Calculated maximum atomic spin moments of crystals that contain tantalum

This page gives calculated maximum atomic spin moments for 8 crystals that contain tantalum. The calculations were done in VASP at the SCAN level. We relaxed the structures with PBE first and then ran the calculations on them. The mean atomic mass in the table comes straight from the formula, not from the calculations.

| crystal | structure | mean atomic mass (u) | max. spin moment of an atom (μB) |
|---|---|---|---|
| TiTaO4 | Pmn2_1 | 49 | 0.439 |
| HfTiTaO6 | Imm2 | 56 | 0.851 |
| TaVSe5 | Pm | 90 | 1.558 |
| TaVO4 | P2_1 | 49 | 1.819 |
| TaCrN2 | P3m1 | 65 | 2.141 |
| TaFe2 | P6_3/mmc | 98 | 2.232 |
| Hf3TaFe8 | P3m1 | 97 | 2.394 |
| TaCrCo | P3m1 | 97 | 2.447 |

The maximum atomic spin moment ranges from 0.439 μB for TiTaO4 up to 2.447 μB for TaCrCo. There is a rough trend that the maximum atomic spin moment is larger where the mean atomic mass is higher. The trend breaks for HfTiTaO6 and TaVO4. HfTiTaO6 has a mean atomic mass of 56 u and TaVO4 one of 49 u, yet the maximum atomic spin moment is 0.851 μB for HfTiTaO6 and 1.819 μB for TaVO4, so smaller for HfTiTaO6.